Computed density and shortest interatomic distance for crystals of two elements

I calculated the density and shortest interatomic distance of 12 crystals of two elements with PBEsol, using the unnamed code, and collect the results in the table below. Unlike the other columns, the mean atomic mass is not a result of the calculations but is fixed by the formula.

| crystal | structure | density (g/cm³) | mean atomic mass (u) | shortest distance (Å) |
|---|---|---|---|---|
| BP | P6_422 | 3.3 | 20.9 | 2.00 |
| Fe2As | P4/nmm | 8.4 | 62.2 | 2.35 |
| RhSi | P2_1/c | 8.4 | 65.5 | 2.40 |
| TaS2 | CdI2 type | 7.8 | 81.7 | 2.44 |
| RhSi | P2_13 | 8.5 | 65.5 | 2.48 |
| Al2Cu | Fm-3m | 4.2 | 39.2 | 2.48 |
| RuSb2 | Pnnm | 9.1 | 114.9 | 2.62 |
| SnSe2 | CdI2 type | 6.4 | 92.2 | 2.70 |
| TiTe2 | CdI2 type | 7.1 | 101.0 | 2.71 |
| YbSi2 | fluorite | 6.0 | 76.4 | 2.75 |
| Zr2Ir | I4/mcm | 10.6 | 124.9 | 2.79 |
| Sn4Au | Ccce | 9.0 | 134.4 | 2.86 |

As a rule, though not without exception, a crystal with a higher mean atomic mass also has a larger shortest interatomic distance here. I find a departure from this tendency in RuSb2 and YbSi2. The mean atomic mass is 114.9 u for RuSb2 and 76.4 u for YbSi2, so it is higher for RuSb2, yet the shortest interatomic distance of RuSb2, 2.62 Å, is smaller than the 2.75 Å of YbSi2. The shortest interatomic distance ranges from 2.00 Å for BP to 2.86 Å for Sn4Au.